### Mean nearest-neighbour distance, band gap and density of crystals of space group P3m1

Below you'll find the mean nearest-neighbour distance, band gap and density of 10 crystals of space group P3m1. Everything was calculated in VASP at the rSCAN level.

\begin{tabular}{lrrr}
\hline
crystal & mean nearest-neighbour distance (Å) & band gap (eV) & density (g/cm³) \\
\hline
TaSn2B & 2.4292 & 0.000 & 8.5 \\
La2Au2GeSn & 2.8738 & 0.000 & 9.5 \\
B2SbP & 2.0392 & 0.514 & 4.9 \\
Ge3Sn2C7 & 1.8081 & 0.000 & 5.8 \\
GaAlP2 & 2.3620 & 1.870 & 3.2 \\
Ga3InN4 & 1.9631 & 1.077 & 6.4 \\
Ga3AsN4 & 1.9523 & 0.152 & 5.7 \\
Ta2Nb3VN6 & 2.1927 & 0.000 & 10.3 \\
HfMoCN & 2.2082 & 0.000 & 11.2 \\
Ga2InAs3 & 2.4832 & 0.237 & 5.4 \\
\hline
\end{tabular}

Of the crystals listed, 4 contain gallium. Their band gap averages 0.834 eV, against 0.086 eV for the remaining ones. Crystals with a larger band gap mostly have a lower density. One exception is Ga3InN4 against Ga3AsN4: Ga3InN4 has the larger band gap (1.077 eV versus 0.152 eV), but its density is higher, 6.4 g/cm³ versus 5.7 g/cm³.